For 10 crystals of space group R3m, the table gives the maximum zone-centre phonon frequency without LO shift, elastic constant C12, elastic constant C13 and shear modulus, as calculated with PET-OMat-S in UPET.

| crystal | max. phonon at Γ, no LO shift (cm⁻¹) | C12 (GPa) | C13 (GPa) | shear modulus (GPa) |
|---|---|---|---|---|
| Ta4Nb3C7 | 644.89 | 176 | 212 | 170.1 |
| TaSiC2 | 722.27 | 112 | 101 | 88.5 |
| TiWMoC2 | 635.30 | 102 | 177 | 117.5 |
| ZrNbSiB | 528.10 | 96 | 120 | 73.7 |
| Al2GaIn2N5 | 789.14 | 87 | 75 | 82.9 |
| HfFe2MoSb2 | 307.29 | 85 | 99 | 70.2 |
| CdSiTeC | 863.24 | 49 | 13 | 16.6 |
| Al7As3P4 | 452.09 | 46 | 38 | 43.3 |
| Ga5Sb2P3 | 344.13 | 32 | 31 | 33.6 |
| ZnCd4Te4Se | 178.88 | 27 | 24 | 14.4 |

- Crystals with a higher shear modulus mostly have a higher elastic constant C12 as well.
- This does not hold for TiWMoC2 and TaSiC2. The shear modulus of TiWMoC2, 117.5 GPa, exceeds the 88.5 GPa of TaSiC2, but the elastic constant C12 of TiWMoC2 is lower: 102 GPa against 112 GPa.
- Mean shear modulus: 98.2 GPa for the 4 crystals that contain carbon, 53.0 GPa for the rest.
- Of all entries, Ta4Nb3C7 has the highest shear modulus and ZnCd4Te4Se the lowest: 170.1 GPa and 14.4 GPa.

The calculations say nothing about whether every one of these crystals can be made. Some have only been described on paper.